### Crystals of space group P4/mmm that contain sulfur: calculated transverse speed of sound, shear modulus and lattice parameter a

The table lists 11 crystals of space group P4/mmm that contain sulfur with their transverse speed of sound, shear modulus and lattice parameter a, calculated with PBEsol in SIESTA.

| crystal | transverse speed of sound (km/s) | shear modulus (GPa) | a (Å) |
|---|---|---|---|
| BaNa4S2Cl2 | 1.775 | 7.18 | 4.851 |
| Pb2TeS | 1.899 | 28.30 | 4.411 |
| Sn2TeS | 2.274 | 30.18 | 4.306 |
| SnPbSO2 | 2.768 | 57.26 | 4.132 |
| Cd2TeS | 2.180 | 31.95 | 4.065 |
| CaHfSO2 | 3.597 | 72.82 | 4.050 |
| TaSF2 | 2.987 | 48.71 | 4.046 |
| Mg2TeS | 3.259 | 41.15 | 3.991 |
| MgSnS2 | 3.033 | 37.27 | 3.919 |
| Cd2SeS | 2.351 | 36.07 | 3.911 |
| Ge2SeS | 3.018 | 46.20 | 3.900 |

A higher transverse speed of sound tends to go with a smaller lattice parameter a in this table. For CaHfSO2 and Cd2SeS, the transverse speed of sound is 3.597 km/s and 2.351 km/s, and the lattice parameter a is 4.050 Å and 3.911 Å. Here the crystal with the higher transverse speed of sound has the larger lattice parameter a, against the tendency. The lattice parameter a ranges from 3.900 Å for Ge2SeS to 4.851 Å for BaNa4S2Cl2.